# Poisson's ratio, volume per atom and shear modulus in crystals of three elements

The table lists the Poisson's ratio, volume per atom and shear modulus of 6 crystals of three elements. All values were calculated with r2SCAN in GPAW.

```
crystal  structure  Poisson's ratio  volume per atom (Å³)  shear modulus (GPa)
LiGa2Pt    Heusler            0.359                14.269                36.49
Sc3TlC       Pm-3m            0.167                18.668                90.12
ZnGeAs2      P-4m2            0.255                22.443                41.58
AlInP2        P3m1            0.278                23.008                40.87
BaAg2S2      P-3m1            0.339                24.283                20.16
Hg3TeS2       P3m1            0.385                29.267                12.29
```

Crystals with a larger volume per atom mostly have a lower shear modulus. An exception is ZnGeAs2. Its volume per atom of 22.443 Å³ is larger than the 14.269 Å³ of LiGa2Pt. Its shear modulus of 41.58 GPa is higher than the 36.49 GPa of LiGa2Pt. Hg3TeS2 has the largest volume per atom in the table, 29.267 Å³. LiGa2Pt has the smallest, 14.269 Å³.